Calculated density of states near the Fermi level and transverse speed of sound of crystals of space group F-43m

Below are 11 crystals of space group F-43m with their density of states near the Fermi level and transverse speed of sound. The values come from calculations with PBEsol, run in the unnamed plane-wave code.

```
crystal   DOS within 0.2 eV of the Fermi level (states/eV per atom)  transverse speed of sound (km/s)
MnAlFePt                                                       0.59                             2.799
Fe2CoPb                                                        0.78                             2.032
ZrHfAl4                                                        0.36                             4.034
TiCu4Ru                                                        1.05                             2.454
TiNbMo2                                                        1.04                             2.600
TiNbRuMo                                                       0.75                             3.264
GaAgPtRu                                                       0.93                             1.877
MnFePdSi                                                       0.41                             2.916
HfTaAl4                                                        0.45                             3.460
TiAlCuRh                                                       0.80                             2.747
MnCoOsSi                                                       0.58                             3.038
```

In general, the higher the transverse speed of sound, the lower the density of states near the Fermi level. Compare TiCu4Ru and GaAgPtRu. The transverse speed of sound is higher for TiCu4Ru (2.454 km/s) than for GaAgPtRu (1.877 km/s). The density of states near the Fermi level is higher for TiCu4Ru (1.05 states/eV per atom) than for GaAgPtRu (0.93 states/eV per atom). The mean density of states near the Fermi level is 0.91 states/eV per atom for the 4 crystals that contain titanium and 0.59 states/eV per atom for the rest. At 1.05 states/eV per atom, the density of states near the Fermi level of TiCu4Ru is the highest here. The density of states near the Fermi level of ZrHfAl4, 0.36 states/eV per atom, is the lowest.